The following values of longitudinal speed of sound, mean nearest-neighbour distance and Young's modulus were computed for 9 crystals that contain arsenic. All calculations were performed with LDA in GPAW.

| crystal | longitudinal speed of sound (km/s) | mean nearest-neighbour distance (Å) | Young's modulus (GPa) |
|---|---|---|---|
| BaLiAs (P-6m2) | 3.99 | 2.8438 | 64.5 |
| SrLiAs (P-6m2) | 4.58 | 2.7484 | 75.9 |
| RbMg4As2P (P4/mmm) | 4.30 | 2.7297 | 48.5 |
| In4SbAs3 (P-43m) | 3.93 | 2.6367 | 66.8 |
| ZrRhAs (half-Heusler) | 5.58 | 2.5959 | 172.1 |
| Ge3As4 (P-43m) | 4.31 | 2.4566 | 83.7 |
| AlIn2As2P (Cm) | 4.85 | 2.4376 | 88.8 |
| AlGaAsP (I2_12_12_1) | 6.04 | 2.3760 | 116.9 |
| Al3AsP2 (Imm2) | 7.09 | 2.3664 | 115.2 |

The Young's modulus ranges from 48.5 GPa for RbMg4As2P to 172.1 GPa for ZrRhAs. Crystals with a higher Young's modulus are generally found to have a higher longitudinal speed of sound as well, although the trend is not followed in every case. If In4SbAs3 is compared with RbMg4As2P, the tendency is seen to be reversed. The Young's modulus of In4SbAs3 (66.8 GPa) is higher than that of RbMg4As2P (48.5 GPa), whereas its longitudinal speed of sound (3.93 km/s) is lower than that of RbMg4As2P (4.30 km/s). Another case of this kind is found when ZrRhAs is compared with Al3AsP2. The higher Young's modulus belongs to ZrRhAs (172.1 GPa versus 115.2 GPa), but a longitudinal speed of sound of 5.58 km/s is obtained for it, which is lower than the 7.09 km/s of Al3AsP2.